Crystals that contain zirconium: transverse speed of sound and longitudinal speed of sound

The values of transverse speed of sound and longitudinal speed of sound shown here for 12 crystals that contain zirconium were obtained from calculations with MACE-MPA-0, run in MACE 0.3.16.

| crystal | transverse speed of sound (km/s) | longitudinal speed of sound (km/s) |
|---|---|---|
| Zr4HfSe10 (R-3m) | 2.496 | 4.528 |
| ZrIn2N3 (Immm) | 2.374 | 5.087 |
| ZrHfSi2Ge2 (C2) | 3.259 | 5.544 |
| Ba3ZrHf2O9 (P4/mmm) | 3.546 | 6.156 |
| CaZrSi2 (Amm2) | 3.836 | 6.353 |
| Ba2ZrGeO6 (P4/mmm) | 3.803 | 6.495 |
| ZrNbCrN3 (Imm2) | 3.153 | 6.627 |
| Zr4Si5Ge3 (Cm) | 4.202 | 6.780 |
| Zr3Si3N8 (R3) | 3.742 | 6.788 |
| ZrTiNi4Si4 (Cmmm) | 3.732 | 6.851 |
| Mg2ZrO4 (Imma) | 4.177 | 7.654 |
| ZrSi5N8 (R-3m) | 6.451 | 10.651 |

- Crystals with a higher longitudinal speed of sound tend to have a higher transverse speed of sound as well, though not in every case.
- The comparison of ZrTiNi4Si4 with CaZrSi2 runs against the tendency: the longitudinal speed of sound of ZrTiNi4Si4 is higher (6.851 km/s against 6.353 km/s), whereas its transverse speed of sound is lower (3.732 km/s against 3.836 km/s).
- The same kind of deviation appears for ZrNbCrN3 and Ba3ZrHf2O9. With 6.627 km/s, ZrNbCrN3 has the higher longitudinal speed of sound of the two (against 6.156 km/s for Ba3ZrHf2O9), and yet its transverse speed of sound of 3.153 km/s is lower than the value of 3.546 km/s for Ba3ZrHf2O9.
- The highest transverse speed of sound in the table belongs to ZrSi5N8 (6.451 km/s), the lowest to ZrIn2N3 (2.374 km/s).